## Maximum zone-centre phonon frequency without LO shift, longitudinal speed of sound, volume per atom and Poisson's ratio of crystals that contain boron

Listed below are 12 crystals that contain boron with their maximum zone-centre phonon frequency without LO shift, longitudinal speed of sound, volume per atom and Poisson's ratio, all calculated with PBEsol using VASP.

```
crystal            max. phonon at Γ, no LO shift (cm⁻¹)  longitudinal speed of sound (km/s)  volume per atom (Å³)  Poisson's ratio
AlB3AsP3 (P3m1)                                     741                               8.562                14.041            0.208
InB3P4 (P-4m2)                                      728                               7.800                14.289            0.239
AgBO2 (I-42d)                                       943                               6.839                 9.139            0.323
InB2P3 (I-4m2)                                      689                               7.211                15.308            0.250
InBAsN (P3m1)                                       914                               5.871                14.788            0.272
AlB2N3 (Cmc2_1)                                     996                              13.085                 7.182            0.213
AlB2N3 (Imm2)                                       944                              13.066                 7.247            0.210
B3P2N (Cmc2_1)                                      938                              11.968                 9.443            0.154
Al2BSbAs2 (I-4m2)                                   559                               5.460                21.517            0.278
AlWB (Cmcm)                                         750                               6.462                11.500            0.235
GaBAsP (R3m)                                        711                               6.612                16.748            0.209
Mg2Ni3B (R-3m)                                      420                               6.780                11.436            0.271
```

- AlB2N3 (Cmc2_1) has the highest maximum zone-centre phonon frequency without LO shift in the set, 996 cm⁻¹, while Mg2Ni3B has the lowest maximum zone-centre phonon frequency without LO shift, 420 cm⁻¹.
- In general, the volume per atom is smaller where the maximum zone-centre phonon frequency without LO shift is higher.
- An exception appears when InBAsN is compared with Mg2Ni3B. With a maximum zone-centre phonon frequency without LO shift of 914 cm⁻¹ against 420 cm⁻¹, InBAsN has the higher maximum zone-centre phonon frequency without LO shift, while its volume per atom (14.788 Å³) is larger than that of Mg2Ni3B (11.436 Å³).